On the work function and density of states near the Fermi level of films with (001) faces

Here I collect 9 films with (001) faces together with their work function and density of states near the Fermi level. All values come from my own revPBE calculations in SIESTA. I should add that the structures themselves were relaxed earlier with PBE, not with the method used for these values.

| crystal | crystal structure | film | work function (eV) | DOS within 0.2 eV of the Fermi level (states/eV per atom) |
|---|---|---|---|---|
| HfN(001) | rock salt | 9.1 Å | 1.6 | 0.387 |
| ZrNi(001) | Cmcm | 8.1 Å | 3.1 | 0.944 |
| Mo2C(001) | Pbcn | 10.4 Å | 3.1 | 0.737 |
| LuBi(001) | rock salt | 15.5 Å | 3.7 | 0.137 |
| Co(001) | fcc | 8.8 Å | 4.0 | 1.175 |
| VO2(001) | C2/m | 6.2 Å | 4.1 | 0.332 |
| NiSi(001) | Pnma | 11.2 Å | 4.2 | 0.411 |
| HfNi4As2(001) | P4_2/mnm | 7.5 Å | 4.3 | 0.850 |
| MnB(001) | – | 8 Å, Mn at the surface | 4.5 | 0.676 |

I can make out no clear relation between density of states near the Fermi level and work function in this table. The density of states near the Fermi level ranges from 0.137 states/eV per atom for LuBi(001) up to 1.175 states/eV per atom for Co(001).